Calculated band gaps for crystals that contain silver

This table holds band gaps for 6 crystals that contain silver. The values come from LDA calculations run in GPAW. These calculations start from structures that had already been relaxed with PBEsol. Unlike the other columns, the mean atomic mass comes from the formula and was not calculated.

```
crystal,structure,band gap (eV),mean atomic mass (u)
Ag6SbPS6,R3,0.80,70.88
NiCu4Ag3,Pmm2,0.00,79.56
Cu2AgSn,Amm2,0.00,88.42
YAgTeS,R3m,1.00,89.11
NbAg3Se4,P-43m,1.33,91.55
TlAg2I3,Cmcm,1.97,133.47
```

There is a tendency for the mean atomic mass to be higher in crystals whose band gap is larger. Compare Ag6SbPS6 with Cu2AgSn. With 0.80 eV, Ag6SbPS6 has a larger band gap than Cu2AgSn (0.00 eV), and still its mean atomic mass of 70.88 u is lower than that of Cu2AgSn, which is 88.42 u.